The table lists minimum optical phonon frequency, lattice parameter c, product of resistivity and mean free path and Drude plasma energy for 8 crystals of the CdI2 type, all calculated at the PBE+D3(BJ) level with VASP.

```
crystal	min. optical phonon at Γ (cm⁻¹)	c (Å)	resistivity × mean free path (×10⁻¹⁶ Ω m²)	Drude plasma energy (eV)
GeSe2	112.81	5.9242	44.746	1.98
TiSe2	140.39	5.8614	30.572	2.79
PtSe2	160.11	4.8176	28.084	2.93
TiTe2	102.13	6.3704	20.475	3.48
NbTe2	112.64	6.5707	15.476	3.92
NbS2	232.55	5.7324	12.777	4.58
TaS2	226.24	5.7948	12.678	4.85
VS2	256.32	5.6134	12.138	3.94
```

Broadly, where the lattice parameter c is larger, the minimum optical phonon frequency is lower. Compare NbS2 with PtSe2. The lattice parameter c of NbS2 is 5.7324 Å, that of PtSe2 4.8176 Å, and yet the minimum optical phonon frequency of NbS2 (232.55 cm⁻¹) is higher than that of PtSe2 (160.11 cm⁻¹). The 3 crystals that contain sulfur have a mean minimum optical phonon frequency of 238.37 cm⁻¹. The others average 125.62 cm⁻¹. At 256.32 cm⁻¹, the minimum optical phonon frequency of VS2 is the highest in the set, while TiTe2 sits at the bottom with 102.13 cm⁻¹.